Listed here are 20 films with (11-20) faces with their mean nearest-neighbour distance and work function. The values come from calculations with PBE, run in VASP 6.6.1.

| crystal | crystal structure | film | mean nearest-neighbour distance (Å) | work function (eV) |
|---|---|---|---|---|
| Ti(11-20) | hcp | 7.3 Å | 2.748 | 3.203 |
| Zr2Hf3W5C5(11-20) | – | 8 Å, Zr at the surface | 2.116 | 3.320 |
| ZrWC(11-20) | P3m1 | 4.7 Å | 2.104 | 3.334 |
| MgHf(11-20) | WC type | 4.6 Å | 2.961 | 3.455 |
| TaSiC2(11-20) | R3m | 9.6 Å | 1.916 | 3.999 |
| Be(11-20) | hcp | 6.8 Å | 2.147 | 4.011 |
| NbVN2(11-20) | P-6m2 | 8.6 Å | 2.045 | 4.027 |
| InAg(11-20) | P3m1 | 4.9 Å | 2.849 | 4.048 |
| ScAl2InN4(11-20) | R-3m | 7.7 Å | 2.038 | 4.304 |
| InAg2(11-20) | R-3m | 4.7 Å | 2.852 | 4.319 |
| Al3Ni(11-20) | R-3m | 4.3 Å | 2.520 | 4.406 |
| AlNiCu(11-20) | P3m1 | 6.7 Å | 2.421 | 4.431 |
| TaN(11-20) | – | 9 Å, Ta at the surface | 2.162 | 4.434 |
| MnSb(11-20) | NiAs type | 4.1 Å | 2.647 | 4.447 |
| InAgS2(11-20) | R-3m | 5.7 Å | 2.540 | 4.635 |
| WSiC2(11-20) | P6_3mc | 4.7 Å | 1.881 | 4.656 |
| AgPt(11-20) | WC type | 4.2 Å | 2.704 | 4.692 |
| IrRu(11-20) | R-3m | 9.5 Å | 2.629 | 4.782 |
| Co2NiSi6(11-20) | P-3m1 | 5.7 Å | 2.303 | 4.814 |
| Ru2N(11-20) | R-3m | 5.5 Å | 1.881 | 5.556 |

The work function gives little guide to the mean nearest-neighbour distance here. The 3 crystals that contain tungsten have a mean work function of 3.770 eV. The others average 4.327 eV. NbVN2(11-20) and InAg(11-20) have nearly the same work function, 4.027 eV and 4.048 eV, but clearly different mean nearest-neighbour distances, 2.045 Å and 2.849 Å.